# Calculated mean nearest-neighbour distance, band gap and layer spacing for sheets that contain gold

This table holds calculated mean nearest-neighbour distance, band gap and layer spacing for 6 sheets that contain gold. The calculations used PBE+D3(BJ) and were run in GPAW 26.7.0.

| crystal | form | mean nearest-neighbour distance (Å) | band gap (eV) | layer spacing (Å) |
|---|---|---|---|---|
| AuSe | 2 layers | 2.48 | 0.0 | 8.2346 |
| AuAsP2Se7 | 2 layers | 2.25 | 0.2 | 5.8619 |
| AuI | 2 layers | 2.66 | 1.5 | 6.9974 |
| GaAuS2 | 2 layers | 2.36 | 0.0 | 6.2613 |
| ScAuSeS | 3 layers | 2.48 | 0.0 | 6.3096 |
| AlAuSe2 | 4 layers | 2.45 | 0.4 | 5.4266 |

Of the crystals in the table, AuSe has the largest layer spacing, at 8.2346 Å, and AlAuSe2 has the smallest layer spacing, at 5.4266 Å. Crystals with a larger mean nearest-neighbour distance mostly have a larger layer spacing as well. An exception to this is AuI. Its mean nearest-neighbour distance (2.66 Å) is larger than that of AuSe (2.48 Å), yet its layer spacing (6.9974 Å) is smaller than the 8.2346 Å of AuSe.